Collected here are the net spin moment per atom, volume per atom and density of 15 crystals that contain oxygen. None of the values is taken from experiment, since each was obtained in an LDA calculation with CP2K.

```
crystal              net moment per atom (μB)  volume per atom (Å³)  density (g/cm³)
CoPO3 (P4mm)                            0.000                 9.640              4.8
AlInCu2Sn2O8 (C2/m)                     0.000                11.555              6.5
MoSeO4 (Cmmm)                           0.000                11.298              5.9
InCuSnO4 (Imma)                         0.035                12.322              7.0
NaSc2FeO6 (R-3)                         0.300                10.928              4.0
NaY2FeO6 (R-3)                          0.300                10.976              5.3
NaLa2FeO6 (R-3)                         0.300                11.675              6.4
FeSiGeO6 (P2)                           0.444                15.628              3.0
ScFeSb2O6 (R3m)                         0.500                13.281              5.5
ScFeBi2O6 (R3)                          0.500                12.650              8.1
MgCoO2 (P3m1)                           0.750                11.266              4.2
NaCrO2 (R-3m)                           0.750                 9.685              4.6
Mn2As2O7 (C2/m)                         0.909                12.063              4.7
FePbO2 (P4/mmm)                         0.969                13.079              9.4
MnO (rock salt)                         2.223                 9.764              6.0
```

Comparing the net spin moment per atom with the volume per atom, we find no consistent pattern in these data.